Calculated electron affinity, ionisation energy and minimum direct gap for films that contain tellurium

For 6 films that contain tellurium, electron affinity, ionisation energy and minimum direct gap were calculated with PBEsol, using SIESTA 5.4.2. The table gives the results. Geometries were taken from LDA relaxations done before these calculations.

```
crystal          crystal structure   film  electron affinity (eV)  ionisation energy (eV)  minimum direct gap (eV)
GaAuTe2(11-20)                P3m1  6.6 Å                     4.6                   4.987                      0.4
Sc2GeTe3Se(010)               Imm2  5.7 Å                     4.1                   4.435                      0.9
CdPbTe2(11-20)                R-3m  8.7 Å                     4.2                   4.661                      0.9
Zn5TeSe4(11-20)                R3m  6.0 Å                     3.7                   5.607                      2.1
CdTe(110)              zinc blende  9.1 Å                     3.6                   5.250                      1.7
CdHgTeSe(11-20)               P3m1  4.4 Å                     3.3                   5.423                      2.2
```

Crystals with a larger minimum direct gap mostly have a smaller electron affinity. Zn5TeSe4(11-20) and CdTe(110) go against this. Zn5TeSe4(11-20) has the larger minimum direct gap (2.1 eV against 1.7 eV), yet its electron affinity is larger: 3.7 eV against 3.6 eV. Averaged over the 3 crystals that contain selenium, the minimum direct gap comes to 1.7 eV. Over the others it comes to 1.0 eV.